We calculate the lattice parameter c, band gap and bulk modulus of 9 crystals of space group C222 with PBE, using the unnamed plane-wave code, and collect the results below.

```
crystal        c (Å)  band gap (eV)  bulk modulus (GPa)
ZrHfSi2O8      5.307            3.6                 190
Zr2Ni2PtRuSi4  5.433            0.0                 179
Zr3TiO8        5.618            2.9                 174
ZrHfGe2O8      5.455            2.8                 168
TaNb2Ge6       6.824            0.0                 146
W2MoSn6        7.506            0.0                 128
In6AsP5        5.997            0.3                  58
AuPdSn8        6.551            0.0                  54
NiAuSn8        6.558            0.0                  54
```

Averaged over the 4 crystals that contain zirconium, the bulk modulus is 178 GPa. The other crystals average 88 GPa. A larger lattice parameter c usually goes with a lower bulk modulus in this set. One exception is W2MoSn6 compared with AuPdSn8. Its lattice parameter c is larger (7.506 Å against 6.551 Å), while its bulk modulus is higher (128 GPa against 54 GPa).